The values of maximum atomic spin moment and maximum gap near the Fermi level shown here for 13 point defects in crystals that contain yttrium were obtained from calculations with r2SCAN, run in VASP.

| crystal | crystal structure | defect | max. spin moment of an atom (μB) | max. gap near the Fermi level (eV) |
|---|---|---|---|---|
| LuYTa2O8 | C2 | Ir-doped, cell of 24 atoms | 1.125 | 1.3 |
| YScO3 | R32 | N-doped, cell of 30 atoms | 0.555 | 2.6 |
| Y2Ti2O7 | Fd-3m | N-doped, cell of 44 atoms | 0.535 | 1.6 |
| LaY2AlO6 | R3 | 8.33% N | 0.535 | 2.5 |
| Ba2YInTe5 | Cmc2_1 | Sb-doped, cell of 36 atoms | 0.273 | 0.4 |
| La2LuY3O9 | P3m1 | Y vacancy (site 3 of 3), cell of 44 atoms | 0.259 | 4.4 |
| Y2Si2O7 | C2/m | Sr-doped, cell of 33 atoms | 0.233 | 5.3 |
| LuYCl6 | P-6 | Cl vacancy (next to 8 Cl, 2 Lu and 1 Y), cell of 23 atoms | 0.201 | 3.6 |
| Y2Sc2AlN5 | Cm | 25% Pb | 0.176 | 0.5 |
| YSc5In2N8 | R3m | Si-doped, cell of 48 atoms | 0.169 | 0.3 |
| YGa2InN4 | I-4 | Ca-doped, cell of 32 atoms | 0.168 | 1.3 |
| YPO4 | I4_1/amd | Ge-doped, cell of 36 atoms | 0.101 | 6.2 |
| YNbO4 | P2/c | Ca-doped, cell of 24 atoms | 0.069 | 3.9 |

The maximum gap near the Fermi level and the maximum atomic spin moment vary largely independently of one another across the table. The maximum gap near the Fermi level ranges from 0.3 eV for Si-doped YSc5In2N8 to 6.2 eV for Ge-doped YPO4. Among the 3 crystals that contain indium, the maximum gap near the Fermi level averages 0.7 eV. For the remaining crystals, the average is 3.2 eV.